Each row of the table is one of 11 crystals that contain arsenic, and the columns give the Poisson's ratio, estimated Vickers hardness, Debye temperature and mean nearest-neighbour distance. All values come from calculations with PBEsol, run in the unnamed code.

```
crystal               Poisson's ratio  estimated Vickers hardness (GPa)  elastic Debye temperature (K)  mean nearest-neighbour distance (Å)
Al3BAs2P2 (Fmm2)                 0.26                              8.10                         498.64                                 2.17
Ga7As3P4 (R3)                    0.24                              7.36                         384.87                                 2.38
Al2InAsP2 (Cm)                   0.28                              5.86                         378.21                                 2.41
Al5SbAs2P2 (Imm2)                0.27                              5.84                         394.26                                 2.44
Al10GaInAs12 (Amm2)              0.27                              5.83                         359.39                                 2.46
AlIn2AsP2 (P3m1)                 0.29                              5.10                         315.19                                 2.49
AlInAs2 (P-4m2)                  0.28                              4.86                         293.32                                 2.51
Ga2InSbAs2 (P3m1)                0.27                              4.50                         258.83                                 2.54
Al3In3Sb2As3P (P31m)             0.29                              4.39                         273.96                                 2.51
GaIn3SbAs3 (Amm2)                0.29                              3.87                         233.71                                 2.60
In6Sb3As2P (P3m1)                0.29                              3.55                         218.36                                 2.68
```

- There is a tendency, with some exceptions, for the mean nearest-neighbour distance to be smaller in crystals where the estimated Vickers hardness is higher.
- Not every pair follows the trend. Ga2InSbAs2, whose estimated Vickers hardness is higher than that of Al3In3Sb2As3P (4.50 GPa versus 4.39 GPa), has a mean nearest-neighbour distance of 2.54 Å, which is larger than the 2.51 Å found for Al3In3Sb2As3P.
- The mean nearest-neighbour distance ranges from 2.17 Å for Al3BAs2P2 to 2.68 Å for In6Sb3As2P.